We calculated the band gaps of 7 crystals of space group Cm that contain nitrogen with PW91, using GPAW, and the results are given below. Before these calculations, the crystal structures were relaxed with r2SCAN. The mean atomic mass needed no calculation beyond the formula.

| crystal | band gap (eV) | mean atomic mass (u) |
|---|---|---|
| ScAlN2 | 2.65 | 25 |
| Y3Sc3AlN7 | 0.31 | 38 |
| Sc3AlIn3N7 | 1.34 | 43 |
| Y2ScInN4 | 0.99 | 49 |
| AlIn3N4 | 0.40 | 53 |
| W3Mo5N8 | 0.00 | 71 |
| W4MoN5 | 0.00 | 90 |

As a tendency, crystals with a higher mean atomic mass showed a smaller band gap. Y2ScInN4 and Y3Sc3AlN7 went against this. Y2ScInN4 had the higher mean atomic mass, 49 u against 38 u, but its band gap, 0.99 eV, was larger than the 0.31 eV of Y3Sc3AlN7. The mean band gap was 1.32 eV for the 4 crystals that contain scandium, against 0.13 eV for the rest.